The following entries cover 16 crystals that contain palladium. Their densities of states near the Fermi level are calculated values, obtained with PBE in SIESTA 5.4.2. The calculations start from structures relaxed beforehand with PBEsol. The mean atomic mass requires no calculation beyond the formula itself.

| crystal | mean atomic mass (u) | DOS within 0.2 eV of the Fermi level (states/eV per atom) |
|---|---|---|
| NiPdSi4 (R-3m) | 46.24 | 0.331 |
| Co3PdSi4 (R3) | 49.44 | 0.423 |
| AlGaNiPd (P4mm) | 65.45 | 0.361 |
| Co2Pd2IrSi5 (P4mm) | 66.34 | 0.581 |
| MnCoNiPd (Pmm2) | 69.75 | 0.731 |
| Mn2CoPdGe2 (P-6m2) | 70.08 | 0.734 |
| LaCoPdSi2 (I-4m2) | 72.09 | 0.581 |
| TiPdGe (P-62m) | 75.64 | 0.472 |
| Fe3Pd2 (I4/mmm) | 76.08 | 0.716 |
| FePd (CsCl type) | 81.13 | 1.421 |
| PdPtSi2 (Pmc2_1) | 89.42 | 0.240 |
| Pd2Pt2Si3Ge (Pm) | 94.99 | 0.267 |
| BaPd2As2 (I4/mmm) | 100.00 | 0.426 |
| CaZrPd2Pb (Cmmm) | 110.27 | 0.512 |
| AuPdSn8 (C222) | 125.31 | 0.373 |
| Pd3Ir2 (Immm) | 140.74 | 1.336 |

No crystal in the table exceeds the density of states near the Fermi level of FePd, which is 1.421 states/eV per atom, and none falls below that of PdPtSi2, which is 0.240 states/eV per atom. No consistent connection between the mean atomic mass and the density of states near the Fermi level can be seen among these crystals. Splitting the table gives a mean density of states near the Fermi level of 0.404 states/eV per atom for the 6 crystals that contain silicon and of 0.708 states/eV per atom for all others.